Worked example with crystals that contain magnesium: Poisson's ratio, longitudinal speed of sound and transverse speed of sound

In this example, SIESTA 5.4.2 and PBE+D3(BJ) were used to calculate the Poisson's ratio, longitudinal speed of sound and transverse speed of sound for 7 crystals that contain magnesium, and the results are collected in the table below.

```
crystal    structure  Poisson's ratio  longitudinal speed of sound (km/s)  transverse speed of sound (km/s)
Mg6SiGe2        Immm           0.1788                                6.75                               4.2
Mg6SiGeSn       Imm2           0.1903                                6.13                               3.8
MgSiN2          P3m1           0.2698                                9.36                               5.3
MgGeN2           R3m           0.2925                                6.97                               3.8
MgZn3Se4        Pmm2           0.3269                                4.25                               2.2
Mg2PCl           R3m           0.3567                                5.02                               2.4
MgSe        wurtzite           0.3708                                4.59                               2.1
```

As a general pattern, the transverse speed of sound tends to be lower where the Poisson's ratio is higher. Some crystals may not follow it. Not every pair follows it. Compare MgSiN2 and Mg6SiGe2: the Poisson's ratio of MgSiN2 is 0.2698, that of Mg6SiGe2 is 0.1788, but for the transverse speed of sound we find 5.3 km/s for MgSiN2 and 4.2 km/s for Mg6SiGe2, so the transverse speed of sound of MgSiN2 is higher.